Listed in this table are 10 crystals that contain gallium, together with their band gap, volume per atom and formation energy. All values were calculated with revPBE+D3(BJ) using VASP 6.6.1.

```
crystal,structure,band gap (eV),volume per atom (Å³),formation energy (eV/atom)
AlGaS3,R-3,1.80,17.228,-0.980
AlGa2InS6,R3,1.27,18.462,-0.829
GaInS3,R-3,0.69,19.812,-0.706
Al2Ga3InN6,P3m1,0.83,11.748,-0.677
Sr2CaGa3Ge3H3,R3,0.47,18.037,-0.522
SrCa2Ga3Ge3H3,R3,0.44,17.430,-0.511
Ga2TeSe,R3m,0.24,26.515,-0.389
Al2Ga3InP6,P3m1,1.10,20.721,-0.361
GaAs,zinc blende,0.62,22.570,-0.282
Ga2SbAs,R3m,0.00,25.499,-0.144
```

The formation energy generally increases with the volume per atom. Where the volume per atom is larger, the formation energy is for the most part higher too. Compare GaInS3 and SrCa2Ga3Ge3H3: the volume per atom is larger for GaInS3 (19.812 Å³ against 17.430 Å³), whereas the formation energy of GaInS3 is lower (−0.706 eV/atom against −0.511 eV/atom). This does not follow the tendency. An additional case of this kind is given by AlGa2InS6 and Al2Ga3InN6, for which the larger volume per atom belongs to AlGa2InS6 (18.462 Å³, compared with 11.748 Å³ for Al2Ga3InN6), whereas the formation energy of AlGa2InS6 is lower (−0.829 eV/atom, compared with −0.677 eV/atom).